The table lists the Debye temperature, density and mean nearest-neighbour distance of 20 crystals of space group Fm-3m that contain chlorine, all calculated with PBEsol in GPAW.

\begin{tabular}{lrrr}
\hline
crystal & elastic Debye temperature (K) & density (g/cm³) & mean nearest-neighbour distance (Å) \\
\hline
Cs2NaSbCl6 & 189.3 & 3.4 & 2.868 \\
CsGaCl3 & 204.9 & 3.7 & 2.687 \\
Cs2NaScCl6 & 217.9 & 3.2 & 2.739 \\
Rb2WCl6 & 160.0 & 4.0 & 2.607 \\
Rb2NaYCl6 & 212.9 & 2.8 & 2.828 \\
Cs2WCl6 & 136.1 & 4.3 & 2.634 \\
Cs2NaInCl6 & 200.5 & 3.6 & 2.773 \\
Cs2AlInCl6 & 173.8 & 3.5 & 2.682 \\
Cs2LiGaCl6 & 217.8 & 3.7 & 2.645 \\
Cs2ReCl6 & 136.5 & 4.2 & 2.632 \\
Cs2NaYCl6 & 202.1 & 3.3 & 2.845 \\
Cs2InAgCl6 & 189.0 & 4.2 & 2.770 \\
Cs2RuCl6 & 142.8 & 3.7 & 2.601 \\
Cs2TeCl6 & 140.4 & 3.6 & 2.793 \\
Cs2NaLaCl6 & 178.6 & 3.3 & 2.945 \\
Cs2PtCl6 & 137.1 & 4.2 & 2.610 \\
Rb2SnCl6 & 162.2 & 3.3 & 2.691 \\
Cs2NaAlCl6 & 227.6 & 3.3 & 2.634 \\
Cs2SnCl6 & 140.7 & 3.6 & 2.717 \\
K2CuAsCl6 & 259.8 & 3.0 & 2.647 \\
\hline
\end{tabular}

The Debye temperature ranges from 136.1 K for Cs2WCl6 to 259.8 K for K2CuAsCl6. Where the density is higher, the Debye temperature is usually lower. An exception is Cs2LiGaCl6 against Rb2SnCl6: Cs2LiGaCl6 has the higher density of the two (3.7 g/cm³ against 3.3 g/cm³), yet its Debye temperature of 217.8 K is higher than that of Rb2SnCl6 (162.2 K). For Cs2NaScCl6 217.9 K, Cs2NaYCl6 202.1 K, Cs2NaLaCl6 178.6 K, which differ only in one element taken further down its group, the Debye temperature goes down at each step. The 7 crystals that contain sodium have a mean Debye temperature of 204.1 K, the others one of 169.3 K.